Maximum atomic spin moment, lattice parameter a and formation energy of crystals of space group Imma

The table lists maximum atomic spin moment, lattice parameter a and formation energy for 11 crystals of space group Imma, calculated with PBE+U in VASP 6.6.1. Unlike the other columns, the mean atomic mass comes from the formula alone.

```json
[
  {"crystal": "GaTl2FeF7", "mean atomic mass (u)": 61, "max. spin moment of an atom (μB)": 3.8, "a (Å)": 7.767, "formation energy (eV/atom)": -2.536},
  {"crystal": "MnCrCuO4", "mean atomic mass (u)": 33, "max. spin moment of an atom (μB)": 4.4, "a (Å)": 6.030, "formation energy (eV/atom)": -1.783},
  {"crystal": "LiCrRhO4", "mean atomic mass (u)": 32, "max. spin moment of an atom (μB)": 2.9, "a (Å)": 5.952, "formation energy (eV/atom)": -1.907},
  {"crystal": "AlGaNiO4", "mean atomic mass (u)": 31, "max. spin moment of an atom (μB)": 1.8, "a (Å)": 5.802, "formation energy (eV/atom)": -2.362},
  {"crystal": "CsMnPdF5", "mean atomic mass (u)": 49, "max. spin moment of an atom (μB)": 4.6, "a (Å)": 6.790, "formation energy (eV/atom)": -2.503},
  {"crystal": "Na2MnAlF7", "mean atomic mass (u)": 24, "max. spin moment of an atom (μB)": 4.7, "a (Å)": 7.317, "formation energy (eV/atom)": -3.336},
  {"crystal": "RbMgCoF6", "mean atomic mass (u)": 31, "max. spin moment of an atom (μB)": 3.3, "a (Å)": 7.262, "formation energy (eV/atom)": -2.996},
  {"crystal": "SrMn2TlF7", "mean atomic mass (u)": 49, "max. spin moment of an atom (μB)": 4.7, "a (Å)": 7.734, "formation energy (eV/atom)": -3.126},
  {"crystal": "LiVNiO4", "mean atomic mass (u)": 26, "max. spin moment of an atom (μB)": 1.8, "a (Å)": 5.833, "formation energy (eV/atom)": -2.124},
  {"crystal": "AlGaFeO4", "mean atomic mass (u)": 31, "max. spin moment of an atom (μB)": 3.7, "a (Å)": 5.794, "formation energy (eV/atom)": -2.426},
  {"crystal": "RbFePtF5", "mean atomic mass (u)": 54, "max. spin moment of an atom (μB)": 3.8, "a (Å)": 6.596, "formation energy (eV/atom)": -2.272}
]
```

Crystals with a larger maximum atomic spin moment mostly have a larger lattice parameter a. One exception is MnCrCuO4 compared with RbMgCoF6: its maximum atomic spin moment is larger (4.4 μB against 3.3 μB), but its lattice parameter a is smaller (6.030 Å against 7.262 Å). GaTl2FeF7 has the largest lattice parameter a in the table, 7.767 Å. The smallest lattice parameter a, 5.794 Å, belongs to AlGaFeO4. The 6 crystals that contain fluorine have a mean lattice parameter a of 7.244 Å, the others one of 5.882 Å. Whether every crystal listed here can be made is not settled by these calculations. Some are known only on paper.